## Films with (110) faces: calculated electron affinity and band gap

The following table gathers calculated values of the electron affinity and band gap for 11 films with (110) faces. All of them come from PBEsol calculations carried out in GPAW.

```
crystal      crystal structure                    film  electron affinity (eV)  band gap (eV)
ZnSe(110)          zinc blende                  10.0 Å                   3.869          1.787
LiI(110)             rock salt                  10.5 Å                   2.103          3.572
SrTe(110)            rock salt                  14.0 Å                   2.724          1.459
RbKCl2(110)                  –  9 Å, Rb at the surface                   1.229          4.407
KCl(110)             CsCl type                  10.6 Å                   1.209          4.351
Ge(110)                   Ia-3         7.4 Å, H-capped                   3.863          0.585
C(110)                 diamond        20.1 Å, H-capped                   0.958          1.981
Sn(110)                diamond         6.9 Å, H-capped                   3.814          0.812
CdTe(110)          zinc blende                   9.3 Å                   3.831          1.442
BP(110)            zinc blende                  20.8 Å                   5.213          0.256
LuPO4(110)            I4_1/amd                   7.2 Å                   2.923          4.574
```

The electron affinity is largest for BP(110) (5.213 eV) and smallest for C(110) (0.958 eV). The electron affinity and the band gap broadly run against each other: where the electron affinity is larger, the band gap is usually smaller. Compare LuPO4(110) with C(110). Although LuPO4(110) has the larger electron affinity (2.923 eV versus 0.958 eV), its band gap of 4.574 eV is larger than that of C(110), which is 1.981 eV. A further exception involves ZnSe(110) and Sn(110): ZnSe(110) has the larger electron affinity (3.869 eV against 3.814 eV), yet its band gap is larger than that of Sn(110) (1.787 eV against 0.812 eV).